Here we turn to 18 films that contain iron, whose mean nearest-neighbour distance, work function and net spin moment per atom were calculated with PBEsol. All calculations were made in GPAW, and the table below sets out the results.

| crystal | crystal structure | film | mean nearest-neighbour distance (Å) | work function (eV) | net moment per atom (μB) |
|---|---|---|---|---|---|
| FeNiF4(010) | Cmmm | 6.7 Å | 2.01 | 5.5 | 1.0 |
| Fe3W(111) | Cu3Au type | 6.2 Å | 2.50 | 5.3 | 0.8 |
| Fe3Se2S(10-10) | – | 10 Å, S at the surface | 2.41 | 5.2 | 1.0 |
| FeNiB2(010) | Pmc2_1 | 7.8 Å | 1.91 | 5.2 | 0.3 |
| FeSe(10-10) | – | 10 Å, Se at the surface | 2.44 | 5.0 | 1.0 |
| Fe2CoNi(110) | P4/mmm | 4.1 Å | 2.36 | 4.9 | 2.0 |
| GaFe2Co3(110) | P4/mmm | 8.0 Å | 2.38 | 4.9 | 1.6 |
| Fe5Ni2(110) | – | 14 Å, Ni at the surface | 2.39 | 4.9 | 1.8 |
| Fe3Ni3Ge2(111) | – | 8 Å, Ni at the surface | 2.48 | 4.9 | 0.9 |
| FeB(001) | Pnma | 9.9 Å | 1.92 | 4.8 | 0.8 |
| MnFeNiPd(110) | Pmm2 | 6.4 Å | 2.48 | 4.8 | 1.9 |
| AlFe(110) | CsCl type | 10.1 Å | 2.46 | 4.6 | 0.6 |
| InFeCo2(110) | Heusler | 4.2 Å | 2.42 | 4.6 | 1.4 |
| CrFeTeSe(11-20) | P3m1 | 7.7 Å | 2.43 | 4.5 | 1.2 |
| MgFeF4(010) | Cmmm | 10.3 Å | 1.97 | 4.5 | 0.7 |
| AlFeF5(100) | Immm | 5.4 Å | 1.82 | 4.4 | 0.6 |
| Fe4Ni(100) | C2/m | 5.7 Å | 2.37 | 4.2 | 2.3 |
| TiFeSb(110) | half-Heusler | 8.3 Å | 2.42 | 4.2 | 0.3 |

The mean nearest-neighbour distance spans a range from 1.82 Å for AlFeF5(100) up to 2.50 Å for Fe3W(111). If one sorts the table by net spin moment per atom, the mean nearest-neighbour distance shows no clear pattern along the list.